With VASP, the mean nearest-neighbour distance and band gap were computed at the PBE level for 20 films with (100) faces that contain oxygen, which are collected in the following table.

| crystal | crystal structure | film | mean nearest-neighbour distance (Å) | band gap (eV) |
|---|---|---|---|---|
| SrZrO3(100) | Pnma | 11.8 Å | 2.127 | 3.62 |
| ZrO2(100) | P4_2/mnm | 7.4 Å | 2.027 | 3.50 |
| LaLuO3(100) | Pnma | 12.0 Å | 2.205 | 3.18 |
| Si3GeO8(100) | Cmmm | 9.1 Å | 1.761 | 2.86 |
| HfGeO4(100) | I-4m2 | 5.8 Å | 1.875 | 2.40 |
| MgZnO2(100) | Pmn2_1 | 5.0 Å | 1.922 | 2.19 |
| MgPbO2(100) | P4/nmm | 6.4 Å | 2.073 | 2.10 |
| SnCO4(100) | I-4 | 9.7 Å | 1.505 | 2.02 |
| CsNa2BO3(100) | Pmmn | 5.9 Å | 1.847 | 1.62 |
| TiGeO4(100) | Cmmm | 13.0 Å | 1.865 | 1.62 |
| ZnSnO3(100) | C2/m | 10.4 Å | 2.009 | 1.59 |
| SnO2(100) | Pbcn | 4.8 Å | 2.002 | 1.34 |
| ZnO(100) | P4_2/mnm | 11.2 Å | 1.931 | 0.99 |
| MoO2(100) | P4_2/mnm | 7.0 Å | 1.944 | 0.00 |
| Ti2O3(100) | Pnma | 7.9 Å | 1.962 | 0.00 |
| VO2(100) | P4_2/mnm | 9.2 Å | 1.843 | 0.00 |
| LaCuSbO(100) | P4/nmm | 4.1 Å | 2.397 | 0.00 |
| LiAuO(100) | I4/mmm | 13.8 Å | 1.989 | 0.00 |
| Rb3PtO2(100) | P4_2/mnm | 6.5 Å | 2.299 | 0.00 |
| Nb3W3S2O10(100) | – | 11 Å, S at the surface | 2.047 | 0.00 |

When the crystals are ordered by band gap, the values of the mean nearest-neighbour distance show no clear trend.